### Numerical experiment: density and minimum direct gap of crystals that contain lithium

The table lists the density and minimum direct gap of 10 crystals that contain lithium, all calculated with r2SCAN in VASP.

| crystal | density (g/cm³) | minimum direct gap (eV) |
|---|---|---|
| Li2GeSe3 (Imm2) | 3.8 | 1.0 |
| Li2Cu2TeSe (P4mm) | 5.5 | 1.3 |
| Li2HfN2 (P-3m1) | 7.4 | 3.2 |
| KLiMgTe2 (I-4m2) | 3.5 | 3.0 |
| Li2La2Si3O10 (I4/mmm) | 5.1 | 4.3 |
| Li8SnPbO8 (Amm2) | 4.4 | 2.4 |
| Li3SbS4 (I-43m) | 2.8 | 2.3 |
| LiBC (P6_3/mmc) | 2.2 | 1.6 |
| LiTlO2 (I4_1/amd) | 8.5 | 1.7 |
| Li6I3N (I4/m) | 3.4 | 3.2 |

Whether the minimum direct gap is high or low tells little about the density of these crystals. No crystal in the table exceeds Li2La2Si3O10 in minimum direct gap (4.3 eV), and none falls below Li2GeSe3 (1.0 eV).